# Band gap and maximum atomic spin moment across a set of single layers

Using VASP with LAK, the band gap and maximum atomic spin moment were calculated for 8 single layers, and the results are collected in the table below. A separate method, PBEsol, was used to relax the crystal structures before these calculations were made.

```
crystal    band gap (eV)  max. spin moment of an atom (μB)
NiICl               1.12                              1.48
FePS3               0.00                              3.51
NiIBr               1.37                              1.45
MnBiSbSe4           1.08                              4.37
AlFeP2S6            0.58                              2.99
NiRuF6              0.00                              1.79
MnBiSbS4            1.38                              4.39
MnBiSbTe4           0.76                              4.29
```

No clear tendency links the maximum atomic spin moment to the band gap in these results. Of the crystals in the table, MnBiSbS4 has the largest maximum atomic spin moment, at 4.39 μB, and NiIBr has the smallest maximum atomic spin moment, at 1.45 μB. Taking only the 3 crystals that contain nickel, the mean maximum atomic spin moment comes out as 1.57 μB, compared with 3.91 μB for the remaining ones.